### Computed lattice parameter a, heat capacity at 300 K and shear modulus for a set of crystals of the Cu3Au type

Here you find 9 crystals of the Cu3Au type with their lattice parameter a, heat capacity at 300 K and shear modulus, each calculated with PBEsol in VASP.

| crystal | a (Å) | isobaric heat capacity at 300 K (J/(K·mol of atoms)) | shear modulus (GPa) |
|---|---|---|---|
| LiAu3 | 3.98 | 24.40 | 35.4 |
| PtIr3 | 3.85 | 25.23 | 190.5 |
| LaY3 | 5.03 | 25.74 | 19.6 |
| LiAg3 | 3.99 | 24.34 | 30.2 |
| CdAu3 | 4.12 | 26.02 | 23.5 |
| TaRh3 | 3.85 | 24.24 | 171.7 |
| Sc3In | 4.46 | 25.28 | 35.9 |
| PdRh3 | 3.80 | 25.20 | 129.0 |
| LiCu3 | 3.58 | 23.05 | 43.8 |

As the heat capacity at 300 K rises, the lattice parameter a tends to rise too. The tendency breaks for PtIr3 and LiAg3. With 25.23 J/(K·mol of atoms) against 24.34 J/(K·mol of atoms), the heat capacity at 300 K of PtIr3 is higher, yet its lattice parameter a (3.85 Å) is smaller than that of LiAg3 (3.99 Å). The heat capacity at 300 K ranges from 23.05 J/(K·mol of atoms) for LiCu3 up to 26.02 J/(K·mol of atoms) for CdAu3. Take the series LiCu3 23.05 J/(K·mol of atoms), LiAg3 24.34 J/(K·mol of atoms), LiAu3 24.40 J/(K·mol of atoms): one element moves down its group, and the heat capacity at 300 K goes up at every step. Split the table into the 3 crystals that contain lithium and the rest. The mean heat capacity at 300 K is 23.93 J/(K·mol of atoms) in the first group and 25.29 J/(K·mol of atoms) in the second.